**Results for lutetium-doped crystals that contain oxygen: change in volume per atom and maximum gap near the Fermi level**

The following table contains calculated values of the change in volume per atom and maximum gap near the Fermi level for 6 lutetium-doped crystals that contain oxygen. The calculations were performed in the unnamed plane-wave code with HSE06.

| crystal | crystal structure | defect | change in volume (%) | max. gap near the Fermi level (eV) |
|---|---|---|---|---|
| CaWO4 | I4_1/a | Lu-doped, cell of 24 atoms | -3.06 | 3.88 |
| BaTiO3 | R3m | Lu-doped, cell of 45 atoms | -0.94 | 3.55 |
| LaAlO3 | R-3c | Lu-doped, cell of 40 atoms | -0.73 | 5.76 |
| Y2O3 | C2/m | Lu-doped, cell of 30 atoms | -0.44 | 5.63 |
| SrSc2O4 | Cmcm | Lu-doped, cell of 42 atoms | 1.12 | 4.50 |
| ZrSiO4 | I4_1/amd | Lu-doped, cell of 48 atoms | 1.19 | 6.37 |

The change in volume per atom ranges from -3.06 % for Lu-doped CaWO4 to 1.19 % for Lu-doped ZrSiO4. A tendency is apparent: where the maximum gap near the Fermi level is larger, the change in volume per atom is usually larger as well. This does not hold for Lu-doped LaAlO3 and Lu-doped SrSc2O4. The maximum gap near the Fermi level is 5.76 eV for Lu-doped LaAlO3 and 4.50 eV for Lu-doped SrSc2O4, whereas the change in volume per atom is -0.73 % for Lu-doped LaAlO3 and 1.12 % for Lu-doped SrSc2O4, so that the change in volume per atom of Lu-doped LaAlO3 is smaller.